### Net spin moment per atom and surface energy across films that contain fluorine

The table lists net spin moment per atom and surface energy for 9 films that contain fluorine. All values were calculated with PBEsol in VASP 6.6.1.

```
crystal	crystal structure	film	net moment per atom (μB)	surface energy (J/m²)
VF2(001)	rutile	4.9 Å	1.000	1.1
CdCoF4(010)	Cmmm	13.9 Å	0.500	0.4
MgFeF4(100)	Cmmm	10.0 Å	0.667	0.6
NaMoF6(001)	Fm-3m	4.2 Å	0.125	0.1
TiInF4(110)	P-43m	7.2 Å	0.167	0.0
Na2CuF4(010)	P2_1/c	4.6 Å	0.143	0.3
CoF2(100)	rutile	11.5 Å	1.000	0.7
MnF2(001)	rutile	5.0 Å	1.667	0.6
MnZnCl2F2(100)	Cmmm	10.2 Å	0.833	0.2
```

VF2(001) has the highest surface energy, at 1.1 J/m². TiInF4(110) has the lowest, at 0.0 J/m². Crystals with a larger net spin moment per atom mostly have a higher surface energy as well. The tendency does not hold for MnZnCl2F2(100) and CdCoF4(010). The net spin moment per atom is 0.833 μB for MnZnCl2F2(100) and 0.500 μB for CdCoF4(010). The surface energy is 0.2 J/m² for MnZnCl2F2(100) and 0.4 J/m² for CdCoF4(010), so lower for MnZnCl2F2(100).